### Crystals that contain molybdenum: minimum optical phonon frequency and formation energy

What follows is a table of minimum optical phonon frequency and formation energy for 13 crystals that contain molybdenum, computed with PET-OMat-S in UPET. Unlike the other columns, the mean atomic mass is simply worked out from the formula and is not a computed result.

| crystal | min. optical phonon at Γ (cm⁻¹) | formation energy (eV/atom) | mean atomic mass (u) |
|---|---|---|---|
| WMoGe (P3m1) | 31.3 | 0.296 | 117.47 |
| Cu5RhMo2 (Amm2) | 60.4 | 0.254 | 76.57 |
| Ru2WMo (P4/mmm) | 110.4 | 0.064 | 120.48 |
| Mo6C5 (C2/m) | 73.3 | -0.005 | 57.80 |
| Co3IrMo4 (Pmm2) | 58.9 | -0.054 | 94.10 |
| TiRu2MoN4 (P3m1) | -116.2 | -0.179 | 50.25 |
| W3MoN4 (P3m1) | 48.8 | -0.194 | 87.94 |
| Ta3Mo3C4 (P3m1) | 15.4 | -0.315 | 87.87 |
| WMo7N8 (P3m1) | -72.7 | -0.468 | 60.47 |
| CrMo2N3 (Cmc2_1) | 110.7 | -0.500 | 47.65 |
| TiCrMo2B4 (Amm2) | 194.9 | -0.633 | 41.88 |
| NbMoN2 (P-6) | 142.5 | -0.697 | 54.22 |
| Ti3NbMoN5 (I4mm) | -36.4 | -1.282 | 40.25 |

If you sort the crystals by minimum optical phonon frequency, the formation energy jumps around without any clear trend. The minimum optical phonon frequency ranges from -116.2 cm⁻¹ for TiRu2MoN4 up to 194.9 cm⁻¹ for TiCrMo2B4.

One point about the table: the negative entries are imaginary frequencies, written with a minus sign. If any are present, the structure is not stable in its current form.